Density and maximum atomic spin moment for a set of crystals of space group Pmmm that contain oxygen

The table below lists the density and maximum atomic spin moment of 10 crystals of space group Pmmm that contain oxygen. I calculate all values with PBEsol in Quantum ESPRESSO 7.5.

| crystal | density (g/cm³) | max. spin moment of an atom (μB) |
|---|---|---|
| Ti2NbVO8 | 4.8 | 1.01 |
| SrCaTiMnO6 | 4.9 | 2.29 |
| TiNbV2O8 | 4.9 | 1.10 |
| SrCaZrMnO6 | 5.1 | 2.36 |
| NbV3O8 | 5.1 | 1.01 |
| SrCaCo2O5 | 5.2 | 2.03 |
| SrCaTiRuO6 | 5.3 | 0.07 |
| CdFeTeO | 7.2 | 2.93 |
| HfTi2WO8 | 7.3 | 0.29 |
| Ta2NbVO8 | 7.7 | 1.50 |

Here the density and the maximum atomic spin moment seem unrelated, at least in any way the table makes clear.